For 10 crystals of space group P6/mmm, the volume per atom and density of states near the Fermi level are given in the following table. The values were obtained from calculations with MS2 in VASP.

| crystal | volume per atom (Å³) | DOS within 0.2 eV of the Fermi level (states/eV per atom) |
|---|---|---|
| CaHg2 | 25.0 | 0.475 |
| Hg | 24.0 | 0.231 |
| SrAg5 | 21.2 | 0.406 |
| SrAu5 | 20.7 | 0.339 |
| YSi2 | 18.8 | 0.570 |
| NbGa2 | 15.7 | 0.518 |
| ThCu2H2 | 11.9 | 0.471 |
| ThCo2H2 | 10.8 | 0.648 |
| MgB2 | 9.5 | 0.219 |
| TaB2 | 9.0 | 0.326 |

From these values, no clear connection between density of states near the Fermi level and volume per atom can be drawn. If CaHg2 is compared with ThCu2H2, almost equal values of density of states near the Fermi level are found, 0.475 states/eV per atom and 0.471 states/eV per atom. The volume per atom is clearly different, though: 25.0 Å³ and 11.9 Å³.